## Calculated electron affinity and band gap of films with (110) faces

The electron affinity and band gap of 18 films with (110) faces are listed below. They were computed with PySCF 2.15.1, using PBE. All structures had first been relaxed with PBEsol.

| crystal | crystal structure | film | electron affinity (eV) | band gap (eV) |
|---|---|---|---|---|
| BP(110) | – | 10 Å, P at the surface | 5.1 | 0.53 |
| SnS2(110) | I-42d | 12.2 Å | 5.0 | 1.51 |
| AlP(110) | zinc blende | 15.5 Å | 4.5 | 1.22 |
| InAs(110) | zinc blende | 10.7 Å | 4.0 | 0.69 |
| CdSe(110) | zinc blende | 6.4 Å | 3.9 | 1.62 |
| InP(110) | zinc blende | 8.3 Å | 3.9 | 1.35 |
| GaSb(110) | zinc blende | 8.6 Å | 3.9 | 0.55 |
| In2SbAs(110) | – | 9 Å, Sb at the surface | 3.8 | 0.65 |
| CdTe(110) | zinc blende | 11.6 Å | 3.8 | 1.42 |
| VGaS4(110) | Cmcm | 5.6 Å | 3.7 | 0.90 |
| GeSnTeSe(110) | P4mm | 11.8 Å | 3.7 | 0.62 |
| Pb3TeSeS(110) | I4mm | 9.3 Å | 3.7 | 0.73 |
| ZnS(110) | zinc blende | 11.4 Å | 3.6 | 2.43 |
| ZnSe(110) | zinc blende | 6.0 Å | 3.5 | 2.02 |
| AlN(110) | zinc blende | 4.6 Å | 3.4 | 1.65 |
| In2BiP(110) | – | 8 Å, Bi at the surface | 3.3 | 0.17 |
| PbS(110) | rock salt | 12.5 Å | 3.3 | 1.05 |
| LaSb(110) | rock salt | 4.6 Å | 3.2 | 0.69 |

At the top of the range in electron affinity stands BP(110), with 5.1 eV. At the bottom stands LaSb(110), with 3.2 eV. No clear link between the band gap and the electron affinity can be seen here.